For 9 zirconium-doped crystals, the table gives the change in volume per atom, distance to the site's neighbours and substitution energy that VASP yields at the PBE+D3(BJ) level.

| crystal | crystal structure | defect | change in volume (%) | mean distance to neighbours (Å) | substitution energy (eV) |
|---|---|---|---|---|---|
| Hf3SeS5 | P3m1 | Zr-doped, cell of 36 atoms | 0.069 | 2.559 | 0.1 |
| HfIN | R-3m | Zr-doped, cell of 24 atoms | 0.279 | 2.174 | 0.1 |
| LiTi3S6 | P-3m1 | Zr-doped, cell of 30 atoms | 1.944 | 2.526 | -0.4 |
| HfSe2 | CdI2 type | Zr-doped, cell of 27 atoms | 0.072 | 2.685 | 0.0 |
| TiSnSeS3 | P3m1 | Zr-doped, cell of 24 atoms | -0.048 | 2.555 | -2.8 |
| Bi3SbTe6 | Cm | Zr-doped, cell of 30 atoms | -1.010 | 2.938 | -1.0 |
| ReMoSn2S8 | Pmm2 | Zr-doped, cell of 24 atoms | -1.889 | 2.579 | -4.0 |
| LaIBr | P-6m2 | Zr-doped, cell of 24 atoms | -3.033 | 3.005 | 1.7 |
| HfSeS | P-3m1 | Zr-doped, cell of 36 atoms | 0.068 | 2.672 | 0.0 |

At 3.005 Å, the distance to the site's neighbours of Zr-doped LaIBr exceeds that of every other crystal here, and at 2.174 Å, the distance to the site's neighbours of Zr-doped HfIN falls below all the rest. Where the distance to the site's neighbours is larger, the change in volume per atom is usually smaller. An exception is Zr-doped HfSe2, whose distance to the site's neighbours of 2.685 Å is larger than that of Zr-doped TiSnSeS3 (2.555 Å), while its change in volume per atom, 0.072 %, is larger than that of Zr-doped TiSnSeS3, -0.048 %. Defect energies refer to neutral defects, with atoms exchanged with the pure elements.